### Band gap and density, crystals of space group P1

The table below holds band gap and density for 9 crystals of space group P1. All values were calculated with PBEsol using the unnamed plane-wave code.

| crystal | band gap (eV) | density (g/cm³) |
|---|---|---|
| Hf3Si4GeO16 | 4.69 | 3.89 |
| ScInSiGeO7 | 3.33 | 4.61 |
| Ge6Se7S5 | 1.68 | 3.82 |
| ZnBe2Cd3Se6 | 1.26 | 5.41 |
| GaAg2BSe3S | 1.07 | 5.75 |
| AlGa2In3As6 | 0.16 | 5.25 |
| MgZn3In6Cd6 | 0.00 | 7.61 |
| HfTa2Nb2C5 | 0.00 | 11.66 |
| GaFe2AgTe4 | 0.00 | 6.03 |

Range of density: from 3.82 g/cm³ for Ge6Se7S5 to 11.66 g/cm³ for HfTa2Nb2C5. Where the density is higher, the band gap is mostly smaller. Hf3Si4GeO16 vs Ge6Se7S5: the density of Hf3Si4GeO16 is higher (3.89 g/cm³ vs 3.82 g/cm³), its band gap larger (4.69 eV vs 1.68 eV). Contrary to the trend. Crystals that contain germanium: 3, mean density 4.11 g/cm³. All others: mean 6.95 g/cm³. Density is almost the same for Hf3Si4GeO16 and Ge6Se7S5, 3.89 g/cm³ and 3.82 g/cm³. Band gap differs clearly: 4.69 eV and 1.68 eV.